### Crystals that contain tin: calculated volume per atom and density of states near the Fermi level

This table collects PBE results for the volume per atom and density of states near the Fermi level of 11 crystals that contain tin. I performed the calculations with SIESTA.

```
crystal	structure	volume per atom (Å³)	DOS within 0.2 eV of the Fermi level (states/eV per atom)
NiCu2Sn	Pmmn	14.0	0.46
Cu3Sn	Fm-3m	14.6	0.22
CoCu4AgSn2	R3m	15.2	0.51
Sc3SnN	Pm-3m	17.8	0.61
Cu2Ag3AuSn2	Amm2	17.9	0.28
Pt2SiSn	Pmc2_1	18.3	0.27
Mg2AgSn2	I4_1/amd	24.5	0.42
CuSn4	Ccce	25.0	0.47
AgSn2	P6/mmm	25.1	0.45
CuAuSn8	C222	25.8	0.45
SnPb	R-3m	31.0	0.54
```

Sc3SnN shows the highest density of states near the Fermi level in the table, 0.61 states/eV per atom, while Cu3Sn shows the lowest, 0.22 states/eV per atom. Within this table, the density of states near the Fermi level and the volume per atom appear to be unrelated.